## Calculated density and lattice parameter a for crystals with the Heusler structure

Using GPAW 26.7.0 with SCAN, we obtained the density and lattice parameter a of 15 crystals with the Heusler structure, listed in the table below. No calculation was needed for the mean atomic mass, which follows from the formula.

| crystal | density (g/cm³) | mean atomic mass (u) | a (Å) |
|---|---|---|---|
| KNa2P | 2.1 | 29.01 | 7.153 |
| KNa2As | 2.7 | 40.00 | 7.318 |
| KNa2Sb | 3.0 | 51.71 | 7.692 |
| KNa2Bi | 4.0 | 73.51 | 7.850 |
| Sr2CdHg | 6.5 | 122.06 | 7.948 |
| LiSc2Pt | 6.9 | 72.98 | 6.562 |
| ZrAlCu2 | 6.9 | 61.32 | 6.185 |
| LiGa2Ni | 6.9 | 51.27 | 5.816 |
| LiY2Pt | 7.3 | 94.96 | 7.004 |
| LiGa2Ru | 7.7 | 61.86 | 5.973 |
| ScInNi2 | 7.8 | 69.29 | 6.193 |
| ZrInNi2 | 8.8 | 80.86 | 6.239 |
| Cd2AgRh | 10.6 | 108.90 | 6.496 |
| TaAlRu2 | 11.9 | 102.52 | 6.125 |
| Al2PtIr | 13.5 | 110.32 | 6.007 |

Crystals with a higher density mostly have a smaller lattice parameter a. Compare Cd2AgRh and LiGa2Ni: the density is 10.6 g/cm³ for Cd2AgRh and 6.9 g/cm³ for LiGa2Ni, while the lattice parameter a is 6.496 Å and 5.816 Å. Against the tendency, the lattice parameter a of Cd2AgRh is larger.

The lattice parameter a spans from 5.816 Å for LiGa2Ni to 7.948 Å for Sr2CdHg. The lattice parameter a increases throughout the series KNa2P 7.153 Å, KNa2As 7.318 Å, KNa2Sb 7.692 Å, KNa2Bi 7.850 Å, in which only one element changes down a group. Crystals that contain sodium (4 in the table) reach a mean lattice parameter a of 7.503 Å, compared with 6.413 Å for the rest.